For 8 films that contain niobium, we calculated the ionisation energy, minimum direct gap and electron affinity with PBE, using SIESTA. The results are collected in the table that follows. The atomic positions and cell shapes come from an earlier relaxation with PBEsol, a different method from the one used for the values themselves.

| crystal | crystal structure | film | ionisation energy (eV) | minimum direct gap (eV) | electron affinity (eV) |
|---|---|---|---|---|---|
| Li2TaNbO6(010) | Amm2 | 13.1 Å | 7.5 | 3.32 | 4.16 |
| Li2NbBiO6(11-20) | R-3 | 5.2 Å | 6.6 | 1.20 | 5.39 |
| Ba2LaNbO6(010) | C2/m | 12.1 Å | 4.7 | 2.95 | 1.75 |
| NaNbO3(10-11) | R-3 | 8.9 Å | 6.1 | 3.93 | 2.33 |
| YNbO4(001) | P2/c | 13.1 Å | 7.0 | 3.48 | 3.65 |
| MgTaNbO6(100) | P-42_1m | 9.5 Å | 7.7 | 2.78 | 4.93 |
| LuNbO4(110) | I4_1/amd | 7.6 Å | 7.2 | 3.58 | 3.63 |
| TaNbO5(100) | Pmn2_1 | 9.6 Å | 6.0 | 2.06 | 3.98 |

No crystal here exceeds NaNbO3(10-11) in minimum direct gap, which reaches 3.93 eV, and none falls below Li2NbBiO6(11-20), at 1.20 eV. On the whole, the minimum direct gap and the electron affinity move in opposite directions: where the minimum direct gap is larger, the electron affinity is usually smaller. Compare YNbO4(001) and Ba2LaNbO6(010): the minimum direct gap is larger for YNbO4(001) (3.48 eV, against 2.95 eV), while the electron affinity is larger (3.65 eV, against 1.75 eV).